# Substitution energy, change in volume per atom and distance to the site's neighbours of point defects in crystals that contain nitrogen: calculated values

Using UPET 0.3.1 at the PET-OMAD-S level, the substitution energy, change in volume per atom and distance to the site's neighbours were worked out for 13 point defects in crystals that contain nitrogen, as the table shows.

```
crystal      crystal structure                      defect  substitution energy (eV)  change in volume (%)  mean distance to neighbours (Å)
AlGa5N6                   P3m1   C-doped, cell of 48 atoms                     3.188                 0.507                             1.92
TiTaCN                  P4/mmm  Hf-doped, cell of 32 atoms                     0.174                 1.297                             2.22
Hf2CN                       C2  Se-doped, cell of 36 atoms                     2.664                 3.343                             2.50
Zr5C2N3                   R-3m  Cl-doped, cell of 40 atoms                     1.435                 1.826                             2.49
In5BN6                    P31m  Cd-doped, cell of 36 atoms                     1.202                 0.210                             2.31
TaN                      P-62m  Nb-doped, cell of 36 atoms                    -0.011                 0.006                             2.06
Al2Ga2AsPN2                 P2  Sb-doped, cell of 32 atoms                     1.848                 2.441                             2.52
Zr2AlN                P6_3/mmc   B-doped, cell of 32 atoms                     2.878                 1.537                             2.30
Zr2InN                P6_3/mmc  Zn-doped, cell of 32 atoms                     0.571                -0.861                             3.15
YNbN2                 P6_3/mmc  Ta-doped, cell of 32 atoms                    -0.077                -0.062                             2.22
Sc2AlN3                   Immm  Pb-doped, cell of 30 atoms                     7.468                 2.201                             2.29
Zr2Hf2N3                   R3m  Bi-doped, cell of 28 atoms                     6.505                 2.779                             2.47
Ge3Sn3N8                    Pm  Al-doped, cell of 28 atoms                    -2.540                -2.241                             1.86
```

Where the substitution energy was higher, the change in volume per atom was usually larger too. The tendency did not hold for C-doped AlGa5N6 and Cl-doped Zr5C2N3. Although C-doped AlGa5N6 had the higher substitution energy, 3.188 eV against 1.435 eV, its change in volume per atom was smaller (0.507 % against 1.826 %).

A similar departure appeared when Pb-doped Sc2AlN3 was set beside Se-doped Hf2CN. Although the substitution energy of Pb-doped Sc2AlN3 was higher, at 7.468 eV to 2.664 eV, its change in volume per atom was smaller, at 2.201 % against 3.343 %. For the 3 crystals that contain carbon, the average change in volume per atom was 2.155 %. The remaining crystals averaged 0.652 %. Among these crystals, Se-doped Hf2CN had the largest change in volume per atom, at 3.343 %, and Al-doped Ge3Sn3N8 the smallest, at -2.241 %. The defects were neutral, and their energies referred to atoms exchanged with the pure elements.